**Computed change in volume per atom and gap between filled and empty levels for a set of point defects in crystals that contain oxygen**

The table below summarises the change in volume per atom and gap between filled and empty levels of 13 point defects in crystals that contain oxygen. All values were obtained from r2SCAN calculations performed in the unnamed plane-wave code.

| crystal | crystal structure | defect | change in volume (%) | gap between filled and empty levels (eV) |
|---|---|---|---|---|
| ScInCdO4 | R3m | Pb-doped, cell of 28 atoms | 2.06 | 0.00 |
| ScAlIn2O6 | R3 | Zn-doped, cell of 40 atoms | 1.39 | 0.00 |
| TaInO4 | P2/c | 12.5% Zn | −0.74 | 0.00 |
| Ti3O | P-31c | N-doped, cell of 48 atoms | 0.09 | 0.00 |
| BaWO4 | I4_1/a | Rb-doped, cell of 24 atoms | 1.59 | 0.00 |
| AlAgO2 | Pna2_1 | Zn-doped, cell of 32 atoms | 0.66 | 0.00 |
| YAlO3 | Pnma | Cd-doped, cell of 40 atoms | 4.27 | 0.09 |
| GeO2 | P3_121 | 11.1% Ni | 0.19 | 0.52 |
| ZnO | zinc blende | 3.7% Pb | 2.26 | 0.92 |
| BaTiO3 | Amm2 | S-doped, cell of 40 atoms | 4.20 | 2.41 |
| ScVO4 | I4_1/amd | Nb-doped, cell of 36 atoms | 1.82 | 3.13 |
| BaAl2O4 | P6_322 | S-doped, cell of 42 atoms | 4.40 | 4.41 |
| MgAl2O4 | spinel | 3.12% Se | 2.80 | 4.60 |

In broad terms, the change in volume per atom tends to be larger where the gap between filled and empty levels is larger. Comparing GeO2 with 11.1% Ni with Pb-doped ScInCdO4 illustrates a departure from the trend. With a gap between filled and empty levels of 0.52 eV against 0.00 eV, GeO2 with 11.1% Ni might be expected to follow the pattern, yet its change in volume per atom of 0.19 % is smaller than the 2.06 % found for Pb-doped ScInCdO4. Among the 3 crystals that contain indium, the mean gap between filled and empty levels is 0.00 eV. The remaining crystals have a mean of 1.61 eV.